# Computed density and volume per atom of crystals that contain antimony

For 11 crystals that contain antimony, density and volume per atom were calculated with PET-OMAD-S in UPET 0.3.1. The table sums up what came out. Mean atomic mass is listed for reference only. It comes from the formula, not from the calculations.

| crystal | structure | density (g/cm³) | volume per atom (Å³) | mean atomic mass (u) |
|---|---|---|---|---|
| Ag3Sb | Pmm2 | 9.8 | 18.9 | 111.34 |
| B3SbN2 | I-4m2 | 5.3 | 9.6 | 30.37 |
| AlGa3SbAsP2 | R3m | 4.5 | 22.7 | 61.85 |
| SiPbSb2 | R3m | 6.4 | 30.9 | 119.70 |
| GaBSb2 | P3m1 | 5.9 | 22.7 | 81.01 |
| Ga4InSb2As3 | Cm | 5.5 | 26.0 | 86.20 |
| Bi3Sb | R3m | 9.3 | 33.3 | 187.17 |
| In3Bi2Sb | P3m1 | 6.7 | 36.8 | 147.36 |
| Al3InSb4 | Amm2 | 4.7 | 30.4 | 85.35 |
| LiZnSb | P6_3mc | 5.4 | 19.7 | 64.69 |
| Li2BiSbTe4 | Pmma | 6.3 | 28.1 | 106.88 |

In3Bi2Sb comes out on top for volume per atom with 36.8 Å³, while B3SbN2 sits at the bottom with 9.6 Å³. In most cases a larger volume per atom goes along with a higher mean atomic mass. The trend breaks for Al3InSb4 and Ag3Sb. With 30.4 Å³ against 18.9 Å³, the volume per atom of Al3InSb4 is larger, while its mean atomic mass of 85.35 u is lower than the 111.34 u of Ag3Sb. Crystals that contain bismuth (3 of them) average 32.7 Å³ in volume per atom, compared with 22.6 Å³ for the remainder.